The rows hold 12 crystals that contain aluminium. Their band gap, Debye temperature and Young's modulus are calculated values, obtained with PBE+D3(BJ) in CP2K 2026.2. Mean atomic masses follow from the formulas. They are not results of the calculations.

| crystal | mean atomic mass (u) | band gap (eV) | elastic Debye temperature (K) | Young's modulus (GPa) |
|---|---|---|---|---|
| K2AlInTe4 (I-42m) | 91.30 | 1.2 | 181.95 | 35.7 |
| MgAlSe2I (P2/m) | 67.23 | 0.9 | 215.06 | 40.6 |
| InAlSb2 (P-4m2) | 96.33 | 0.5 | 230.58 | 62.2 |
| InAlSb2 (R3m) | 96.33 | 0.4 | 231.65 | 62.8 |
| InAlSb2 (I-42d) | 96.33 | 0.6 | 233.47 | 63.8 |
| AlInB2Sb4 (P-4m2) | 81.31 | 0.0 | 286.37 | 88.5 |
| Al3Ga3Sb3AsP2 (P31m) | 66.02 | 0.2 | 327.47 | 92.6 |
| AlAs (NiAs type) | 50.95 | 0.0 | 371.16 | 105.1 |
| AlGaInP3 (Imm2) | 50.74 | 1.5 | 392.44 | 107.2 |
| AlAs (Pa-3) | 50.95 | 0.4 | 395.38 | 109.6 |
| Al5As3P2 (R3m) | 42.16 | 1.4 | 439.81 | 111.6 |
| Al3As2N (I-4m2) | 40.80 | 0.3 | 452.55 | 123.7 |

The order by Debye temperature and the order by Young's modulus agree, with no exception. Of the crystals, 5 contain arsenic. Their mean Young's modulus is 108.5 GPa, against 65.8 GPa for the others. The highest Young's modulus belongs to Al3As2N (123.7 GPa), and the lowest Young's modulus to K2AlInTe4 (35.7 GPa). PBE+D3(BJ) usually gives band gaps below the measured values. Some of these crystals exist only on paper. Calculations of this kind do not show which ones can be made.